Table of defect formation energy and density of states near the Fermi level for point defects in crystals that contain niobium

Using GPAW with PBEsol, I obtained defect formation energy and density of states near the Fermi level for 9 point defects in crystals that contain niobium. These are listed in the table.

| crystal | crystal structure | defect | defect formation energy (eV) | DOS within 0.4 eV of the Fermi level (states/eV per atom) |
|---|---|---|---|---|
| TaNbN2 | Pmm2 | Nb-on-Ta antisite (site 1 of 2), cell of 24 atoms | -0.059 | 0.10 |
| Nb2CO | R-3m | N interstitial, cell of 29 atoms | -0.321 | 0.32 |
| TaNb5C6 | P-6 | Nb vacancy (site 2 of 4), cell of 35 atoms | 6.604 | 0.35 |
| Nb2AsC | P6_3/mmc | As vacancy, cell of 31 atoms | 2.498 | 0.39 |
| TaNbMoP3 | P3m1 | C interstitial, +1% biaxial strain in the (0001) plane, cell of 25 atoms | 3.385 | 0.40 |
| TiTaNb2Si4 | Pmm2 | Ti vacancy, cell of 31 atoms | 2.325 | 0.49 |
| TiNbAl6 | C2/m | Al vacancy (next to 8 Al, 2 Nb and 2 Ti), cell of 23 atoms | 2.520 | 0.49 |
| Nb2SnC | P6_3/mmc | Sn vacancy, cell of 31 atoms | 1.905 | 0.51 |
| Ti3NbSi4 | Pmmm | Ti vacancy (site 3 of 3), −1.2% biaxial strain in the (001) plane, cell of 31 atoms | 1.803 | 0.60 |

The largest value of density of states near the Fermi level in this set, 0.60 states/eV per atom, is that of the Ti vacancy in Ti3NbSi4. The smallest, 0.10 states/eV per atom, is that of the Nb-on-Ta antisite in TaNbN2. In this table, knowing the density of states near the Fermi level of a crystal tells me little about its defect formation energy. I separated the 3 crystals that contain titanium from the rest. Their mean density of states near the Fermi level is 0.53 states/eV per atom, that of the rest 0.35 states/eV per atom. All defects are taken as neutral. Their energies refer to atoms exchanged with the pure elements.